The table lists formation energy and mean nearest-neighbour distance for 17 crystals that contain aluminium, calculated at the MACE-MPA-0 level with MACE.

| crystal | formation energy (eV/atom) | mean nearest-neighbour distance (Å) |
|---|---|---|
| Al4Si2GeSnO14 (Cm) | -2.68 | 1.73 |
| Al2O3 (R3m) | -3.08 | 1.88 |
| Al7InN8 (Cm) | -1.25 | 1.91 |
| MgZnAl3GaO8 (R3m) | -2.74 | 1.95 |
| Al3Ga4InO12 (P-3m1) | -2.27 | 1.97 |
| ScAlO3 (R32) | -3.35 | 1.97 |
| AlCdAuO4 (R3m) | -1.33 | 2.03 |
| AlGaInN3 (C2/m) | -0.26 | 2.13 |
| Al4SbAsN2 (P3m1) | -0.54 | 2.19 |
| AlCoMo (P31m) | -0.03 | 2.45 |
| AlCo (P3m1) | -0.07 | 2.46 |
| GaAlAs2 (P3m1) | -0.42 | 2.48 |
| Al6Ni5Pd (C2/m) | -0.67 | 2.50 |
| Ti3AlCo4 (Im-3m) | -0.47 | 2.55 |
| EuYAl6Ru4 (P6/mmm) | -0.52 | 2.65 |
| Al8Co (I4/mmm) | -0.07 | 2.67 |
| CaAlGaTe4 (I222) | -0.74 | 2.77 |

Among these crystals, AlCoMo shows the highest formation energy and ScAlO3 the lowest, with -0.03 eV/atom and -3.35 eV/atom. A larger mean nearest-neighbour distance tends to go with a higher formation energy. Compared with AlCoMo, CaAlGaTe4 has a larger mean nearest-neighbour distance, 2.77 Å against 2.45 Å, but a lower formation energy, -0.74 eV/atom against -0.03 eV/atom. For Al2O3 and Al7InN8, the mean nearest-neighbour distances are close (1.88 Å, 1.91 Å), the formation energies distinctly apart (-3.08 eV/atom, -1.25 eV/atom). A mean formation energy of -2.58 eV/atom holds for the 6 crystals that contain oxygen, compared with -0.46 eV/atom for the others.